## Electron affinity and band gap of films with (001) faces

For 10 films with (001) faces, electron affinity and band gap were computed using PBEsol in GPAW, and the results are collected below.

| crystal | crystal structure | film | electron affinity (eV) | band gap (eV) |
|---|---|---|---|---|
| RhSbS(001) | P2_13 | 12.0 Å | 4.624 | 0.3 |
| RuSe2(001) | Pa-3 | 5.9 Å | 4.410 | 0.5 |
| SnTe2(001) | Pa-3 | 7.5 Å | 3.793 | 0.5 |
| Ge(001) | diamond | 14.4 Å, H-capped | 3.748 | 0.8 |
| Si(001) | diamond | 16.3 Å, H-capped | 4.034 | 0.8 |
| SiGe2(001) | C2/c | 9.7 Å, H-capped | 3.676 | 0.9 |
| CaSe(001) | rock salt | 5.9 Å | 2.596 | 2.3 |
| CsTlCl2(001) | – | 14 Å, Tl at the surface | 2.785 | 3.4 |
| HfO2(001) | rutile | 11.2 Å | 1.965 | 3.5 |
| Al2Si2O7(001) | C2/c | 8.8 Å | 2.167 | 4.8 |

Of all entries, RhSbS(001) has the largest electron affinity (4.624 eV) and HfO2(001) the smallest (1.965 eV). A larger band gap tends to come with a smaller electron affinity in this set. Si(001) and SnTe2(001) go against this: Si(001) has the larger band gap (0.8 eV against 0.5 eV), yet its electron affinity is larger, 4.034 eV against 3.793 eV.